In the table, 18 crystals with the rock-salt structure are listed together with their volume per atom and density, obtained from WC calculations performed in GPAW 26.7.0. Unlike the other columns, the mean atomic mass is obtained directly from the composition.

| crystal | mean atomic mass (u) | volume per atom (Å³) | density (g/cm³) |
|---|---|---|---|
| HfC | 95.3 | 12.34 | 12.81 |
| PtSe | 137.0 | 17.86 | 12.74 |
| TaGe | 126.8 | 17.70 | 11.90 |
| HgTe | 164.1 | 27.24 | 10.00 |
| PdSe | 92.7 | 17.76 | 8.67 |
| CeO | 78.1 | 14.96 | 8.66 |
| InN | 64.4 | 12.54 | 8.53 |
| PbSe | 143.1 | 28.31 | 8.39 |
| PbTe | 167.4 | 33.25 | 8.36 |
| CoH | 30.0 | 6.16 | 8.08 |
| PbS | 119.6 | 25.62 | 7.75 |
| LaN | 76.5 | 18.15 | 7.00 |
| GeC | 42.3 | 10.32 | 6.81 |
| SnTe | 123.2 | 30.96 | 6.61 |
| SnSe | 98.8 | 26.18 | 6.27 |
| TiN | 30.9 | 9.37 | 5.48 |
| AlAs | 51.0 | 18.20 | 4.65 |
| AlN | 20.5 | 8.33 | 4.08 |

- A broad positive relation between mean atomic mass and volume per atom is observed: a higher mean atomic mass mostly goes with a larger volume per atom.
- This does not hold for HfC compared with AlAs. With a higher mean atomic mass, 95.3 u versus 51.0 u, HfC nonetheless has a smaller volume per atom, 12.34 Å³ versus 18.20 Å³.
- The volumes per atom range from 6.16 Å³ for CoH to 33.25 Å³ for PbTe.